## Comparing effective electron mass, band gap and effective hole mass across crystals of space group P3m1

Below are 13 crystals of space group P3m1. Their effective electron mass, band gap and effective hole mass come from calculations with PBEsol+D3(BJ) in GPAW. The structures used here come from an earlier relaxation with PBEsol. The mean atomic mass is not a calculated result. It follows from the formula.

| crystal | electron mass (mₑ) | band gap (eV) | hole mass (mₑ) | mean atomic mass (u) |
|---|---|---|---|---|
| ZnCdSnTe3 | 0.42 | 0.6 | 0.394 | 113 |
| MgZnCdTe3 | 0.09 | 1.0 | 0.231 | 97 |
| MgZn2Te3 | 0.10 | 1.3 | 0.236 | 90 |
| CaMg2BiAs | 0.07 | 0.5 | 0.155 | 75 |
| MgZn2Se3 | 0.11 | 1.4 | 0.278 | 65 |
| AlGa2As3 | 0.06 | 0.7 | 0.139 | 65 |
| Al2GaAs2P | 0.33 | 1.2 | 0.199 | 51 |
| MgZn2SeS2 | 0.16 | 1.7 | 0.338 | 50 |
| Al2InP3 | 0.34 | 1.2 | 0.297 | 44 |
| MgZn2S3 | 0.18 | 2.2 | 0.422 | 42 |
| Al3AsP2 | 0.31 | 1.2 | 0.308 | 36 |
| ZnBeS2 | 0.48 | 3.1 | 0.543 | 35 |
| ZnSiN2 | 0.23 | 0.7 | 0.605 | 30 |

The effective hole mass and the effective electron mass tend to rise together. A crystal with a larger effective hole mass usually has a larger effective electron mass too. Compare MgZn2SeS2 with Al2GaAs2P. The effective hole mass is larger for MgZn2SeS2 (0.338 mₑ) than for Al2GaAs2P (0.199 mₑ). But the effective electron mass of MgZn2SeS2 (0.16 mₑ) is smaller than that of Al2GaAs2P (0.33 mₑ). The same happens with MgZn2S3 and Al2InP3. MgZn2S3 has a larger effective hole mass than Al2InP3, 0.422 mₑ compared with 0.297 mₑ. Its effective electron mass is smaller, though: 0.18 mₑ compared with 0.34 mₑ.